**Computed mean nearest-neighbour distances for a set of crystals that contain calcium**

The following table gives the mean nearest-neighbour distances of 17 crystals that contain calcium, as calculated in VASP with PBE. Unlike the other columns, the mean atomic mass comes from the formula alone, not from the calculations.

```json
[
  {"crystal": "CaZrRh6Si4", "structure": "P6/mmm", "mean atomic mass (u)": 71.8, "mean nearest-neighbour distance (Å)": 2.53},
  {"crystal": "Ca2CuSbO4", "structure": "P4/mmm", "mean atomic mass (u)": 41.2, "mean nearest-neighbour distance (Å)": 2.20},
  {"crystal": "CaGe2", "structure": "P6_3mc", "mean atomic mass (u)": 61.8, "mean nearest-neighbour distance (Å)": 2.73},
  {"crystal": "CaCoSO", "structure": "Pmmm", "mean atomic mass (u)": 36.8, "mean nearest-neighbour distance (Å)": 2.19},
  {"crystal": "SrCa3Sc2Ru2O12", "structure": "R3", "mean atomic mass (u)": 34.6, "mean nearest-neighbour distance (Å)": 2.06},
  {"crystal": "Ca2Ge", "structure": "antifluorite", "mean atomic mass (u)": 50.9, "mean nearest-neighbour distance (Å)": 3.12},
  {"crystal": "SrCaTi2O6", "structure": "I-42m", "mean atomic mass (u)": 31.9, "mean nearest-neighbour distance (Å)": 2.08},
  {"crystal": "CaVSeO2", "structure": "Amm2", "mean atomic mass (u)": 40.4, "mean nearest-neighbour distance (Å)": 2.13},
  {"crystal": "BaSrCa2N2Cl2", "structure": "R3m", "mean atomic mass (u)": 50.5, "mean nearest-neighbour distance (Å)": 2.67},
  {"crystal": "CaSeO4", "structure": "F-43m", "mean atomic mass (u)": 30.5, "mean nearest-neighbour distance (Å)": 1.90},
  {"crystal": "CaCdSn6S8", "structure": "P-42m", "mean atomic mass (u)": 70.1, "mean nearest-neighbour distance (Å)": 2.73},
  {"crystal": "CaMgHN", "structure": "I4_1md", "mean atomic mass (u)": 19.8, "mean nearest-neighbour distance (Å)": 2.22},
  {"crystal": "CaCdFe4O8", "structure": "R3m", "mean atomic mass (u)": 36.0, "mean nearest-neighbour distance (Å)": 1.99},
  {"crystal": "SrCaHf2O6", "structure": "I-42m", "mean atomic mass (u)": 58.1, "mean nearest-neighbour distance (Å)": 2.17},
  {"crystal": "Ba5CaSb2N2", "structure": "I4/mmm", "mean atomic mass (u)": 99.8, "mean nearest-neighbour distance (Å)": 2.88},
  {"crystal": "CaZrPd2Sn2", "structure": "R3m", "mean atomic mass (u)": 96.9, "mean nearest-neighbour distance (Å)": 2.77},
  {"crystal": "CaLiAlAs2", "structure": "Pmmm", "mean atomic mass (u)": 44.8, "mean nearest-neighbour distance (Å)": 2.68}
]
```

The mean nearest-neighbour distance and the mean atomic mass mostly move in the same direction. A crystal with a larger mean nearest-neighbour distance usually also has a higher mean atomic mass. Comparing Ca2Ge with CaZrRh6Si4 shows an exception. The mean nearest-neighbour distance of Ca2Ge is larger (3.12 Å against 2.53 Å), while its mean atomic mass is lower (50.9 u against 71.8 u). Of the crystals in the table, Ca2Ge has the largest mean nearest-neighbour distance, at 3.12 Å, and CaSeO4 has the smallest, at 1.90 Å. Two crystals with nearly equal mean nearest-neighbour distance are CaGe2 (2.73 Å) and CaZrPd2Sn2 (2.77 Å). Their mean atomic mass still differs clearly: 61.8 u for CaGe2, 96.9 u for CaZrPd2Sn2.